For 10 crystals of space group P4mm that contain palladium, we calculated the density, volume per atom and formation energy with PET-OMat-S, using UPET. The results are collected in the table that follows.

| crystal | density (g/cm³) | volume per atom (Å³) | formation energy (eV/atom) |
|---|---|---|---|
| Ba2Pd4As3P | 7.098 | 22.4 | -0.76 |
| Ba2Pd4Sb3P | 7.288 | 25.0 | -0.71 |
| CoPd3Si2Ge2 | 8.313 | 14.5 | -0.35 |
| Ba2Pd4Bi3P | 8.580 | 26.3 | -0.56 |
| MnFeNiPd | 8.770 | 13.1 | -0.06 |
| Fe7CoNi5Pd | 8.832 | 11.4 | -0.03 |
| MnFe2Ni7Pd2 | 9.132 | 12.0 | -0.09 |
| Fe5Ni2Pd2Pt | 10.634 | 12.6 | -0.08 |
| FePdRh2 | 10.918 | 14.0 | 0.00 |
| Fe2Pd3Pt3 | 14.267 | 14.8 | -0.16 |

Crystals with a higher density tend to have a higher formation energy as well. Compare Fe2Pd3Pt3 and Fe7CoNi5Pd: the density is higher for Fe2Pd3Pt3 (14.267 g/cm³, against 8.832 g/cm³), while the formation energy is lower (-0.16 eV/atom, against -0.03 eV/atom). If we separate the 6 crystals that contain iron from the rest, the mean density comes to 10.425 g/cm³ for that group and 7.820 g/cm³ for the others.